We calculated minimum direct gaps for 8 crystals that contain boron. The method was optB88-vdW and the program was VASP 6.6.1. The results are collected in the table below. The crystal structures were relaxed beforehand with rev-vdW-DF2, a different method from the one used for these values. Keep in mind that the mean atomic mass is fixed by the formula. It is not an outcome of the calculations.

```
crystal    structure  mean atomic mass (u)  minimum direct gap (eV)
Al3B5As8        Pmm2                  45.9                     0.95
B6PN5            R32                  13.8                     1.96
BSbN2           P3m1                  40.1                     0.88
Al3B5N8         Pmm2                  15.4                     3.50
AlBN2           P3m1                  16.5                     2.83
GaB3As2N2       Pmm2                  35.0                     1.05
ScBN2           P3m1                  20.9                     2.40
Al3B5P8         Pmm2                  23.9                     1.07
```

For most crystals here, the minimum direct gap and the mean atomic mass change in opposite directions. A larger minimum direct gap usually comes with a lower mean atomic mass. AlBN2 and B6PN5 go against this tendency. AlBN2 has the larger minimum direct gap of the two (2.83 eV and 1.96 eV), but its mean atomic mass of 16.5 u is higher than that of B6PN5, which is 13.8 u.